Computed Debye temperature, elastic constant C11, longitudinal speed of sound and minimum direct gap in crystals that contain molybdenum

We calculated the Debye temperature, elastic constant C11, longitudinal speed of sound and minimum direct gap of 6 crystals that contain molybdenum with PBE in Quantum ESPRESSO 7.5 and give the results in the table.

```
crystal,elastic Debye temperature (K),C11 (GPa),longitudinal speed of sound (km/s),minimum direct gap (eV)
Al2MoO6 (P4_2/mnm),802.6,291,9.02,0.9
Ga2MoO6 (P4_2/mnm),596.3,241,7.33,0.6
Sr2CaMoO6 (Fm-3m),358.7,236,5.79,2.1
Ba2CaMoO6 (Fm-3m),440.7,214,5.87,2.2
SrMoGeO6 (P312),397.3,204,5.56,2.0
In2MoO6 (P4_2/mnm),473.3,201,6.41,0.9
```

No crystal here has a minimum direct gap above that of Ba2CaMoO6, which is 2.2 eV, and none has one below that of Ga2MoO6, which is 0.6 eV. On the whole, the Debye temperature falls as the minimum direct gap rises: where the minimum direct gap is larger, the Debye temperature tends to be lower. Compare Al2MoO6 and Ga2MoO6: the minimum direct gap is 0.9 eV for Al2MoO6 and 0.6 eV for Ga2MoO6, while the Debye temperature is 802.6 K and 596.3 K. So here the larger minimum direct gap goes with the higher Debye temperature. The series Al2MoO6 0.9 eV, Ga2MoO6 0.6 eV, In2MoO6 0.9 eV differs in one element only, taken from successive rows of one group. The minimum direct gap shows no steady trend.

Some of these crystals exist only on paper. Calculations like these do not show which of them can be made.